Data set of formation energy and lattice parameter a for crystals with the fluorite structure

Here you will find calculated values of the formation energy and lattice parameter a for 12 crystals with the fluorite structure. The calculations were done with PBE in VASP 6.6.1.

| crystal | formation energy (eV/atom) | a (Å) |
|---|---|---|
| FeCu2 | 0.64 | 5.5966 |
| MoO2 | −1.68 | 4.9554 |
| TiAl2 | 0.24 | 6.2086 |
| LuH2 | −0.65 | 5.0183 |
| NiAs2 | −0.13 | 5.8656 |
| LiGa2 | −0.03 | 5.9881 |
| SnO2 | −1.40 | 5.1483 |
| NiCu2 | 0.43 | 5.4928 |
| BeF2 | −2.34 | 4.5667 |
| VH2 | −0.21 | 4.2107 |
| AlMo2 | 0.84 | 5.9662 |
| AuBi2 | −0.06 | 7.0801 |

Of all crystals in the table, AlMo2 has the highest formation energy (0.84 eV/atom) and BeF2 the lowest (−2.34 eV/atom). As a general tendency, the formation energy is higher where the lattice parameter a is larger. Not every pair follows the trend. AuBi2, whose lattice parameter a is larger than that of FeCu2 (7.0801 Å versus 5.5966 Å), has a formation energy of −0.06 eV/atom, which is lower than the 0.64 eV/atom found for FeCu2. A further exception is MoO2 compared with VH2: MoO2 has the larger lattice parameter a (4.9554 Å against 4.2107 Å), yet its formation energy of −1.68 eV/atom is lower than the −0.21 eV/atom found for VH2.